## Minimum direct gaps in a set of crystals of space group P-4m2 that contain sulfur

The following table covers 9 crystals of space group P-4m2 that contain sulfur. Their minimum direct gaps are not measured values but results of WC calculations that I carried out with FLEUR. All structures had first been relaxed using PBEsol. I obtained the mean atomic mass from the formula, not from the calculations.

| crystal | minimum direct gap (eV) | mean atomic mass (u) |
|---|---|---|
| CdHgS2 | 0.160 | 94.3 |
| Cd2SeS | 0.652 | 84.0 |
| ZrHfS4 | 0.759 | 66.3 |
| MgHgS2 | 1.050 | 72.3 |
| CdZnS2 | 1.340 | 60.5 |
| Zn2SeS | 1.509 | 60.4 |
| MgPbS2 | 1.774 | 73.9 |
| MgZnS2 | 2.524 | 38.5 |
| ZnBeS2 | 3.059 | 34.6 |

At 3.059 eV, the minimum direct gap of ZnBeS2 is the largest in the set. The smallest minimum direct gap belongs to CdHgS2, with 0.160 eV. The table shows a general trend of lower mean atomic masses in crystals with larger minimum direct gaps. MgPbS2 does not fit this tendency: its minimum direct gap is larger than that of ZrHfS4 (1.774 eV against 0.759 eV), yet its mean atomic mass is higher (73.9 u against 66.3 u). Of the crystals in the table, 4 contain zinc. Their mean minimum direct gap is 2.108 eV, compared with 0.879 eV for the remaining ones.